For 15 selenium-doped crystals that contain oxygen I ran PET-OMat-S calculations in UPET 0.3.1 to get the distance to the site's neighbours and change in volume per atom. The values are in the table.

```
crystal    crystal structure                      defect  mean distance to neighbours (Å)  change in volume (%)
NbAlO4                  C2/m  Se-doped, cell of 48 atoms                             2.31                   3.1
ZnAl2O4               spinel  Se-doped, cell of 28 atoms                             2.17                   3.7
BeO                 P4_2/mnm  Se-doped, cell of 32 atoms                             2.04                   7.2
TaGaO4                  P2/c  Se-doped, cell of 24 atoms                             2.42                   6.6
Ba2LaRuO6                P-1  Se-doped, cell of 40 atoms                             2.40                   3.7
Li3ClO                 Pm-3m  Se-doped, cell of 40 atoms                             2.68                   1.5
Sr3MoO6               P2_1/c  Se-doped, cell of 40 atoms                             2.63                   3.8
CsRbCl2O6                R3m  Se-doped, cell of 30 atoms                             1.70                  -1.2
Ba3SiO5               I4/mcm  Se-doped, cell of 36 atoms                             2.26                   6.0
ZnSnO3                   R-3  Se-doped, cell of 40 atoms                             2.50                   2.1
BaLa2PdO5             P4/mbm  Se-doped, cell of 36 atoms                             2.31                   4.1
Y2O3                   P-3m1  Se-doped, cell of 45 atoms                             2.77                   3.6
NaLiCl2O8               Amm2  Se-doped, cell of 24 atoms                             1.67                   4.7
TaBiO4                   P-1  Se-doped, cell of 24 atoms                             2.56                   5.4
SrZrO3                  Pnma  Se-doped, cell of 40 atoms                             2.51                   3.7
```

There is no clear trend linking the change in volume per atom to the distance to the site's neighbours across these rows. I split the table: the 3 crystals that contain chlorine average 2.02 Å in distance to the site's neighbours, the remaining ones 2.41 Å.